## Results for crystals that contain silver: calculated Poisson's ratio and effective electron mass

The table below lists the Poisson's ratio and effective electron mass of 17 crystals that contain silver, calculated with PBEsol in Quantum ESPRESSO. The mean atomic mass is determined by the formula of each crystal and is therefore independent of the calculations.

```
crystal    structure  mean atomic mass (u)  Poisson's ratio  electron mass (mₑ)
Rb3AgCl4       Pm-3m                  63.3            0.310                 0.4
YAgSe2          P3m1                  88.7            0.386                 0.2
K3AgCl4        Pm-3m                  45.9            0.304                 0.4
ScAgO2      P6_3/mmc                  46.2            0.368                 0.6
Ag2ICl          P3m1                  94.5            0.441                 0.2
GaInAg2O4      P-3m1                  58.0            0.378                 0.3
TlAgGeF6       F-43m                  55.4            0.419                 0.9
Ag3BrCl2      I4/mmm                  79.1            0.424                 0.2
Li2AgCl3        Immm                  38.0            0.328                 0.4
AlAgAs2P2         C2                  57.8            0.295                 0.2
LiCo2AgO4       C2/m                  37.1            0.409                 0.9
YAgS2           P3m1                  65.2            0.379                 0.8
SrAg2Se2       P-3m1                  92.3            0.362                 0.1
K4Ag2BiAs       Amm2                  82.0            0.291                 0.2
Li2NbAgS4      P-42m                  42.9            0.269                 1.1
RbAgS         P4/nmm                  75.1            0.293                 0.2
AgCNO            R3m                  37.5            0.445                 0.7
```

No consistent tendency in the effective electron mass can be read from the Poisson's ratio for this set of crystals. Of all entries, AgCNO has the highest Poisson's ratio and Li2NbAgS4 the lowest Poisson's ratio, at 0.445 and 0.269 respectively.